## Computed effective hole mass, minimum direct gap and effective electron mass for selected crystals of space group P-62m

We calculated the effective hole mass, minimum direct gap and effective electron mass for 9 crystals of space group P-62m with PBEsol in VASP. The results are given in the table.

<table>
<tr><th>crystal</th><th>hole mass (mₑ)</th><th>minimum direct gap (eV)</th><th>electron mass (mₑ)</th></tr>
<tr><td>Cs5AgTe3</td><td>1.6</td><td>1.2</td><td>0.29</td></tr>
<tr><td>Mg4AsI5</td><td>0.9</td><td>1.3</td><td>0.21</td></tr>
<tr><td>KS</td><td>1.7</td><td>1.8</td><td>0.48</td></tr>
<tr><td>Ca2H3NO6</td><td>3.2</td><td>3.3</td><td>1.83</td></tr>
<tr><td>NaO</td><td>2.6</td><td>2.3</td><td>0.72</td></tr>
<tr><td>NaS</td><td>1.0</td><td>1.7</td><td>0.35</td></tr>
<tr><td>Mg2SnF6</td><td>2.9</td><td>4.1</td><td>0.59</td></tr>
<tr><td>NaSrSb</td><td>0.2</td><td>0.9</td><td>0.16</td></tr>
<tr><td>BaNaP</td><td>0.3</td><td>0.8</td><td>0.31</td></tr>
</table>

Crystals with a larger effective electron mass mostly had a larger effective hole mass as well, though the tendency was not strict. Comparing NaO with Mg2SnF6 gave a counterexample. The effective electron mass of NaO, 0.72 mₑ, was larger than that of Mg2SnF6, 0.59 mₑ, whereas its effective hole mass, 2.6 mₑ, was smaller than the 2.9 mₑ found for Mg2SnF6. The effective electron mass was largest for Ca2H3NO6 and smallest for NaSrSb, with values of 1.83 mₑ and 0.16 mₑ.